**Degree of spin polarisation near the Fermi level and maximum atomic spin moment of crystals of space group P4mm**

The table lists degree of spin polarisation near the Fermi level and maximum atomic spin moment for 14 crystals of space group P4mm, calculated at the PBEsol level with Quantum ESPRESSO 7.5.

| crystal | degree of spin polarisation (%) | max. spin moment of an atom (μB) |
|---|---|---|
| CoNiPdPt | 62.92 | 2.0 |
| MnFe6PdPt2 | 13.35 | 2.9 |
| CoNiPtRu3 | 3.50 | 1.1 |
| MnFeCo2 | 9.50 | 1.2 |
| Mn3CoNiPt | 24.05 | 3.5 |
| CoNi3Pt4 | 55.79 | 2.0 |
| VPbO3 | 99.94 | 0.7 |
| Ni3Pd2Pt3 | 50.57 | 0.8 |
| Mn3CuAs2 | 48.42 | 3.0 |
| Co3Pd3Sb2 | 37.52 | 1.2 |
| CoNiCu2 | 56.01 | 1.7 |
| CoPO3 | 27.77 | 0.2 |
| Fe2Co3Ni3 | 59.24 | 2.7 |
| TiVMnCo | 37.16 | 0.7 |

- VPbO3 has the highest degree of spin polarisation near the Fermi level (99.94 %), CoNiPtRu3 the lowest (3.50 %).
- Here the maximum atomic spin moment does not follow the degree of spin polarisation near the Fermi level in any evident way.
- A mean degree of spin polarisation near the Fermi level of 26.50 % holds for the 5 crystals that contain manganese, compared with 50.36 % for the others.